### Energy above the bulk, mean nearest-neighbour distance and minimum direct gap of single layers

These 12 single layers are listed with their energy above the bulk, mean nearest-neighbour distance and minimum direct gap, which we calculated with r2SCAN+D3(BJ) in VASP.

```
crystal      energy above the bulk (J/m²)  mean nearest-neighbour distance (Å)  minimum direct gap (eV)
HgI2                                 0.20                               2.8289                      2.2
ScSb3Te2Se4                          0.36                               2.7837                      1.3
Tl2Pt4Bi3I3                          0.44                               2.7555                      1.5
HfSnSe2S2                            0.30                               2.5995                      1.3
GaIn3Se4                             0.26                               2.5714                      2.1
Hf3SeS5                              0.32                               2.5498                      2.1
Hf4TiSnS12                           0.33                               2.5044                      0.9
PtSn2Se5S                            0.30                               2.5036                      1.9
W2TeSe2S                             0.45                               2.5018                      1.6
Ga3In3Se4S2                          0.25                               2.4721                      2.2
TiPt2Se4S2                           0.41                               2.4365                      0.9
GaTeCl                               0.24                               2.3257                      2.9
```

Looking at energy above the bulk, the range runs from 0.20 J/m² for HgI2 up to 0.45 J/m² for W2TeSe2S. As the energy above the bulk goes up, the minimum direct gap mostly goes down.

The trend fails for W2TeSe2S and Hf4TiSnS12. W2TeSe2S leads in energy above the bulk, 0.45 J/m² to 0.33 J/m², and yet its minimum direct gap of 1.6 eV is larger than the 0.9 eV of Hf4TiSnS12. Split the table: the 3 crystals that contain gallium average 0.25 J/m² in energy above the bulk, the remaining ones 0.35 J/m².